### Point defects in crystals that contain carbon compared by defect formation energy, maximum shift of a host atom and outward shift of the neighbours

For 11 point defects in crystals that contain carbon we calculated the defect formation energy, maximum shift of a host atom and outward shift of the neighbours with PET-MAD-S 1.6, running UPET 0.3.1, and the results are summarised below.

```
crystal    crystal structure                                             defect  defect formation energy (eV)  max. shift of a host atom (Å)  mean outward shift of neighbours (Å)
Si2Ge3C                   Cm         Si vacancy (next to 2 C), cell of 35 atoms                           1.9                           0.50                                 0.500
SiC                   P6_3mc         Si vacancy (site 1 of 3), cell of 47 atoms                           6.8                           0.27                                 0.240
Nb2Si3C5                P3m1          C vacancy (site 1 of 5), cell of 39 atoms                           3.2                           0.55                                 0.229
Hf2CN                   C2/m         Hf vacancy (site 1 of 3), cell of 23 atoms                           6.2                           0.17                                 0.111
Si2GeC                  P3m1  Ge-on-Si antisite (4-fold site), cell of 36 atoms                           0.6                           0.06                                 0.050
TaC                  WC type                        C vacancy, cell of 35 atoms                           0.6                           0.08                                 0.041
SiGe2C                 P-4m2                Ge-on-Si antisite, cell of 32 atoms                           0.1                           0.03                                 0.030
ZrHfC2                P4/mmm                Zr-on-Hf antisite, cell of 32 atoms                           0.1                           0.01                                 0.011
HfNbCN                P4/mmm                Nb-on-Hf antisite, cell of 32 atoms                           1.3                           0.04                                 0.007
Ti4Al2WC3                R3m                 Al-on-W antisite, cell of 40 atoms                           0.7                           0.06                                -0.012
Ta3NbC4               I4/mmm                       Nb vacancy, cell of 31 atoms                           3.9                           0.09                                -0.013
```

Crystals with a larger maximum shift of a host atom tend to have a larger outward shift of the neighbours as well. One exception is the Nb vacancy in Ta3NbC4, whose maximum shift of a host atom of 0.09 Å is larger than the 0.03 Å of the Ge-on-Si antisite in SiGe2C, whilst its outward shift of the neighbours, -0.013 Å, is smaller than 0.030 Å. At the top end, the Si vacancy in Si2Ge3C reaches an outward shift of the neighbours of 0.500 Å, and at the bottom end the Nb vacancy in Ta3NbC4 has -0.013 Å. Of the crystals listed, 5 contain silicon. Their mean outward shift of the neighbours is 0.210 Å, compared with 0.024 Å for the rest. The energies are for neutral defects, taking the pure elements as the source and sink of atoms.